**Density, transverse speed of sound and elastic constant C44 for crystals of three elements**

I calculated the density, transverse speed of sound and elastic constant C44 of 11 crystals of three elements with LDA, using CP2K, and put the results in the table below. The mean atomic mass in the table is taken from the formula and is not a calculation result.

| crystal | density (g/cm³) | transverse speed of sound (km/s) | C44 (GPa) | mean atomic mass (u) |
|---|---|---|---|---|
| Ca3PCl3 (Pm-3m) | 2.5 | 3.571 | 22.5 | 36.8 |
| KSbO3 (R-3) | 4.6 | 2.813 | 26.9 | 41.8 |
| Ga2PN (P-4m2) | 5.1 | 3.723 | 86.8 | 46.1 |
| AlInP2 (P-4m2) | 3.8 | 3.261 | 52.5 | 50.9 |
| Si5GeSn2 (P-42m) | 4.1 | 3.535 | 62.1 | 56.3 |
| Si4Ge5Sn (I-4) | 4.5 | 3.535 | 68.8 | 59.4 |
| Sc3PbB (Pm-3m) | 6.1 | 3.487 | 65.4 | 70.6 |
| Sc3BBi (Pm-3m) | 6.2 | 3.386 | 60.9 | 70.9 |
| Cd2SeS (R-3m) | 6.7 | 2.315 | 42.1 | 84.0 |
| ZnCd2Se3 (P3m1) | 5.7 | 1.851 | 16.9 | 87.9 |
| Sn2TeS (R-3m) | 6.2 | 2.348 | 53.7 | 99.3 |

Ga2PN has the highest transverse speed of sound in the table at 3.723 km/s, and ZnCd2Se3 has the lowest transverse speed of sound at 1.851 km/s. In general, the transverse speed of sound goes down as the mean atomic mass goes up. Where the mean atomic mass is higher, the transverse speed of sound tends to be lower.

One case that doesn't fit is Si4Ge5Sn compared with KSbO3. The mean atomic mass of Si4Ge5Sn is 59.4 u and that of KSbO3 is 41.8 u, but the transverse speed of sound of Si4Ge5Sn (3.535 km/s) is higher than the 2.813 km/s of KSbO3. Likewise, Sc3PbB has a higher mean atomic mass than AlInP2 (70.6 u compared with 50.9 u), and still its transverse speed of sound is higher, at 3.487 km/s compared with 3.261 km/s. The mean transverse speed of sound is 3.518 km/s among the 3 crystals that contain phosphorus, against 2.909 km/s among those that don't.